Data for films with (001) faces: density of states near the Fermi level and surface energy

This table holds calculated density of states near the Fermi level and surface energy for 7 films with (001) faces. I ran the calculations in FLEUR at the PBEsol level.

\begin{tabular}{lrrrr}
\hline
crystal & crystal structure & film & DOS within 0.2 eV of the Fermi level (states/eV per atom) & surface energy (J/m²) \\
\hline
In(001) & I4/mmm & 13.6 Å & 0.4 & 0.47 \\
YBi(001) & rock salt & 15.6 Å & 0.1 & 0.58 \\
Ag(001) & fcc & 12.2 Å & 0.3 & 1.09 \\
Al5Co(001) & P2/m & 13.0 Å & 0.5 & 1.11 \\
Pt(001) & fcc & 7.8 Å & 1.7 & 2.21 \\
FeB(001) & Cmcm & 5.9 Å & 0.8 & 3.47 \\
Mo(001) & bcc & 6.3 Å & 1.3 & 3.57 \\
\hline
\end{tabular}

Where the density of states near the Fermi level is higher, the surface energy tends to be higher too. The tendency does not hold for In(001) and YBi(001). The density of states near the Fermi level of In(001) is higher (0.4 states/eV per atom against 0.1 states/eV per atom), but its surface energy (0.47 J/m²) is lower than that of YBi(001) (0.58 J/m²).